# Table of computed volume per atom and maximum atomic spin moment for crystals that contain indium

This table gives calculated values of the volume per atom and maximum atomic spin moment for 14 crystals that contain indium. The calculations used PBE and were carried out in VASP.

```
crystal       structure  volume per atom (Å³)  max. spin moment of an atom (μB)
InNi6Si6         P6/mmm                  12.7                               0.0
Y3In4Ni4           Immm                  20.1                               0.0
In2Ni21P6         Fm-3m                  11.8                               0.0
InNi2Sn            Pmm2                  17.5                               0.0
LaIn7Co2         I4/mmm                  23.0                               0.5
Mn6AlIn            Pm-3                  12.5                               0.7
VInSi2S2           P4mm                  16.8                               0.7
TiAlIn4As5P          Cm                  27.3                               0.8
Sc4Zn3InCo4        Amm2                  16.0                               1.2
Ga2In3Co10Si         Pm                  12.9                               1.7
KIn2MoF6          Fm-3m                  19.4                               2.5
CrInH2O4             Pm                   9.2                               2.8
Cr4InCuS8         F-43m                  18.5                               2.9
MnInNi2          P4/mmm                  14.0                               3.5
```

InNi6Si6 and Ga2In3Co10Si have nearly the same volume per atom, 12.7 Å³ and 12.9 Å³, yet their maximum atomic spin moments differ clearly, at 0.0 μB and 1.7 μB. The maximum atomic spin moment does not follow the volume per atom in any recognizable way across the crystals listed.